This table covers 15 films that contain aluminium. Their electron affinity, surface energy and minimum direct gap were obtained from calculations with PBEsol in VASP.

| crystal | crystal structure | film | electron affinity (eV) | surface energy (J/m²) | minimum direct gap (eV) |
|---|---|---|---|---|---|
| AlGaSe3(010) | Cm | 3.8 Å | 4.264 | 0.33 | 0.92 |
| Al2GaIn2As5(11-20) | R3m | 4.1 Å | 3.712 | 0.53 | 1.79 |
| AlInAs2(11-20) | P3m1 | 16.6 Å | 4.028 | 0.55 | 0.95 |
| AlGaIn3P5(11-20) | R3m | 4.0 Å | 3.744 | 0.60 | 2.01 |
| Al2BAs3(11-20) | P3m1 | 7.6 Å | 4.441 | 0.63 | 0.85 |
| AlB3P2N2(010) | Cm | 7.6 Å | 4.135 | 0.72 | 0.91 |
| AlGa4As3P2(100) | I-4m2 | 7.9 Å | 4.188 | 0.76 | 1.39 |
| AlP(11-20) | wurtzite | 3.9 Å | 3.849 | 0.79 | 2.33 |
| Al3In2P5(11-20) | R3m | 6.0 Å | 4.996 | 0.86 | 0.57 |
| AlGaInP3(010) | Cm | 5.9 Å | 4.955 | 0.88 | 0.83 |
| Li5AlO4(010) | Pmmn | 9.6 Å | 1.632 | 1.04 | 3.28 |
| ScAl2InN4(110) | Imma | 10.8 Å | 2.888 | 1.09 | 1.52 |
| ScAlN2(110) | P4/mmm | 17.2 Å | 2.675 | 1.13 | 0.98 |
| AlGaInN3(100) | P2_1 | 4.9 Å | 4.351 | 1.79 | 0.81 |
| AlN(110) | rock salt | 10.0 Å | 3.475 | 3.43 | 1.09 |

Among the crystals listed, Al3In2P5(11-20) has the largest electron affinity, at 4.996 eV, and Li5AlO4(010) the smallest electron affinity, at 1.632 eV. Where the electron affinity is larger, the minimum direct gap is usually smaller. AlP(11-20) has a larger electron affinity than ScAlN2(110) (3.849 eV against 2.675 eV), yet its minimum direct gap is larger, at 2.33 eV against 0.98 eV. Of the entries, 6 contain phosphorus. Their electron affinity averages 4.311 eV, against 3.496 eV for the others.